Lattice parameter a and net spin moment per atom for a set of crystals of space group P3m1 that contain sulfur

This table gives calculated lattice parameter a and net spin moment per atom for 11 crystals of space group P3m1 that contain sulfur. The method is PBE+D3(BJ), and the calculations were done in GPAW.

```
crystal      a (Å)  net moment per atom (μB)
NbV3Se4S4   3.2605                     0.222
VReSeS3     3.2058                     0.157
V2Mo2TeS7   3.1913                     0.125
Re2W2Se3S5  3.2300                     0.072
VSn4SeS9    3.6072                     0.068
ReWSe3S     3.2037                     0.058
TaReSe2S2   3.3150                     0.041
ReW3Se2S6   3.1644                     0.039
ReMo3Se2S6  3.1605                     0.034
NbRe3Se4S4  3.2719                     0.030
Nb3MoSe4S4  3.3192                     0.000
```

The net spin moment per atom does not follow the lattice parameter a in any consistent way here. VReSeS3 and ReWSe3S have nearly the same lattice parameter a, 3.2058 Å and 3.2037 Å, but clearly different net spin moments per atom: 0.157 μB and 0.058 μB. The mean net spin moment per atom is 0.143 μB for the 4 crystals that contain vanadium and 0.039 μB for all others. The net spin moment per atom is largest for NbV3Se4S4, at 0.222 μB, and smallest for Nb3MoSe4S4, at 0.000 μB.